# Films with (100) faces and their calculated net spin moment per atom, surface energy and density of states near the Fermi level

The following table reports calculated values of the net spin moment per atom, surface energy and density of states near the Fermi level for 10 films with (100) faces, obtained at the PBE level in VASP 6.6.1.

```
crystal        crystal structure    film  net moment per atom (μB)  surface energy (J/m²)  DOS within 0.2 eV of the Fermi level (states/eV per atom)
FeNi(100)                   C2/m  12.4 Å                     1.670                  1.933                                                       1.02
Fe2CoNi3(100)                 C2   8.1 Å                     1.523                  2.026                                                       1.03
Co4NiRh2(100)               Imm2   6.5 Å                     1.265                  2.194                                                       1.30
Co2Cu(100)                  C2/m   9.0 Å                     1.104                  1.946                                                       0.96
MnMo(100)                   Cmmm  10.9 Å                     0.897                  2.463                                                       0.93
CaMnBi2(100)              P4/nmm   6.8 Å                     0.646                  0.561                                                       0.65
Ni3Pd2(100)                 C2/m  11.2 Å                     0.573                  1.819                                                       1.65
NiPt(100)                   C2/m  13.1 Å                     0.562                  1.649                                                       1.62
CoCu2O3(100)                Pmmn   7.6 Å                     0.437                  0.556                                                       0.74
YTiO3(100)                  Pnma  11.4 Å                     0.200                  1.087                                                       0.28
```

The data suggest that the net spin moment per atom is generally larger in crystals whose surface energy is higher. One departure from the trend concerns MnMo(100) and FeNi(100). Although the surface energy of MnMo(100) is higher, at 2.463 J/m² compared with 1.933 J/m², its net spin moment per atom is smaller, 0.897 μB against 1.670 μB.

Another case runs against the tendency. Although the surface energy of NiPt(100) (1.649 J/m²) is higher than that of CaMnBi2(100) (0.561 J/m²), its net spin moment per atom, at 0.562 μB, is smaller than the 0.646 μB found for CaMnBi2(100). Those 5 crystals in the table that contain nickel show a mean net spin moment per atom of 1.119 μB, the rest one of 0.657 μB.